This table covers 14 silicon vacancies. For each, the outward shift of the neighbours and defect formation energy were computed with SevenNet-0. SevenNet 0.13.0 was used.

```
crystal    crystal structure                                                                 defect  mean outward shift of neighbours (Å)  defect formation energy (eV)
Si5Sn                    P-1                             Si vacancy (site 5 of 5), cell of 23 atoms                                -0.592                          0.87
Si7Sn                   P3m1                             Si vacancy (site 6 of 7), cell of 31 atoms                                -0.586                          0.35
Si3Ge7                   R3m                             Si vacancy (site 3 of 3), cell of 39 atoms                                -0.547                          1.15
Si                      Ia-3                                           Si vacancy, cell of 31 atoms                                -0.363                          1.15
SiGe                    Pmma  Si vacancy, −1.2% biaxial strain in the (100) plane, cell of 31 atoms                                -0.287                          1.58
NiPtSi                  P3m1                   Si vacancy (next to 3 Ni and 4 Pt), cell of 23 atoms                                -0.029                          2.57
Mn3Si                  Fm-3m                                           Si vacancy, cell of 31 atoms                                -0.020                          2.79
Ta2Si                 I4/mcm                                           Si vacancy, cell of 23 atoms                                -0.013                          2.87
CoNiSi4               P4/mmm                                           Si vacancy, cell of 23 atoms                                 0.003                          0.81
SnSiO4              I4_1/amd                                           Si vacancy, cell of 35 atoms                                 0.051                         13.38
ZrHfSi2O8              I-4m2                             Si vacancy (site 1 of 2), cell of 35 atoms                                 0.081                         14.35
Si2GeN4                I-42d                                           Si vacancy, cell of 27 atoms                                 0.113                         10.53
Si5GeC6                 P3m1                             Si vacancy (site 3 of 5), cell of 47 atoms                                 0.144                          8.18
MgSiN2                  P3m1                                           Si vacancy, cell of 35 atoms                                 0.312                          6.93
```

- The outward shift of the neighbours ranges from -0.592 Å for the Si vacancy in Si5Sn to 0.312 Å for the Si vacancy in MgSiN2.
- When the crystals are compared, a higher defect formation energy is usually matched by a larger outward shift of the neighbours.
- Against this tendency, the outward shift of the neighbours of the Si vacancy in SiGe (-0.287 Å) is smaller than that of the Si vacancy in CoNiSi4 (0.003 Å), although the Si vacancy in SiGe has a higher defect formation energy (1.58 eV against 0.81 eV).

The defects are neutral. Their energies are given for atoms exchanged with the pure elements.